We run HSE06@PBE calculations in GPAW on 15 crystals of space group Pm and collect their minimum direct gaps in the table below. The structures we start from come out of an earlier relaxation with PBE, not with the method used here. One column is not a calculated result: the mean atomic mass, which we read off the formula.

```json
[
  {"crystal": "Li2H2SO", "minimum direct gap (eV)": 4.60, "mean atomic mass (u)": 11},
  {"crystal": "Mg3Zn5O8", "minimum direct gap (eV)": 3.23, "mean atomic mass (u)": 33},
  {"crystal": "Sb2As2Te5Se", "minimum direct gap (eV)": 0.67, "mean atomic mass (u)": 111},
  {"crystal": "Al4PN3", "minimum direct gap (eV)": 1.38, "mean atomic mass (u)": 23},
  {"crystal": "AlIn5P6", "minimum direct gap (eV)": 1.44, "mean atomic mass (u)": 66},
  {"crystal": "Si2GeSn3N8", "minimum direct gap (eV)": 2.30, "mean atomic mass (u)": 43},
  {"crystal": "MgGeO2", "minimum direct gap (eV)": 2.40, "mean atomic mass (u)": 32},
  {"crystal": "ZrSi4GeN8", "minimum direct gap (eV)": 3.99, "mean atomic mass (u)": 28},
  {"crystal": "Al2GaBN4", "minimum direct gap (eV)": 4.50, "mean atomic mass (u)": 24},
  {"crystal": "SiGeSn2O8", "minimum direct gap (eV)": 2.94, "mean atomic mass (u)": 39},
  {"crystal": "Ge2SiN4", "minimum direct gap (eV)": 4.22, "mean atomic mass (u)": 33},
  {"crystal": "BaZn4Pb7S12", "minimum direct gap (eV)": 2.15, "mean atomic mass (u)": 93},
  {"crystal": "Si3GeSnPbN8", "minimum direct gap (eV)": 2.31, "mean atomic mass (u)": 42},
  {"crystal": "YAl3N4", "minimum direct gap (eV)": 4.14, "mean atomic mass (u)": 28},
  {"crystal": "SiGe3SnPbN8", "minimum direct gap (eV)": 1.76, "mean atomic mass (u)": 49}
]
```

The table shows a clear tendency. Crystals whose minimum direct gap is larger mostly have a mean atomic mass that is lower. Not every pair follows it. SiGeSn2O8 has a minimum direct gap of 2.94 eV and Al4PN3 one of 1.38 eV, but the mean atomic mass of SiGeSn2O8 is 39 u, which is higher than the 23 u of Al4PN3. The minimum direct gap runs from 0.67 eV for Sb2As2Te5Se up to 4.60 eV for Li2H2SO.